Status of the formation energy and density of states near the Fermi level calculations for crystals of space group Pmmm

In this round I calculated formation energy and density of states near the Fermi level for 13 crystals of space group Pmmm using SIESTA with PBE, and I list the values here.

| crystal | formation energy (eV/atom) | DOS within 0.2 eV of the Fermi level (states/eV per atom) |
|---|---|---|
| LiLaSnP2 | -0.753 | 0.30 |
| Zr3HfSi4 | -0.549 | 0.48 |
| Hf2TaVSi4 | -0.320 | 0.53 |
| ZrTi2NbSi4 | -0.488 | 0.59 |
| ZrTi2TaSi4 | -0.454 | 0.60 |
| ZrTi2VSi4 | -0.451 | 0.67 |
| Cu3CS | 0.565 | 0.69 |
| NiIrW2 | -0.112 | 0.70 |
| LiMnFeNi | 0.157 | 0.70 |
| Hf2VWSi4 | -0.206 | 0.71 |
| MnFeCoNi | -0.043 | 0.88 |
| Co2NiPd | 0.068 | 1.22 |
| NiPtIrRu | 0.094 | 1.72 |

As far as I can see, the density of states near the Fermi level tends to follow the formation energy: where the formation energy is higher, the density of states near the Fermi level is usually higher too. The trend fails for Cu3CS and MnFeCoNi. Cu3CS leads in formation energy, 0.565 eV/atom to -0.043 eV/atom, and yet its density of states near the Fermi level of 0.69 states/eV per atom is lower than the 0.88 states/eV per atom of MnFeCoNi.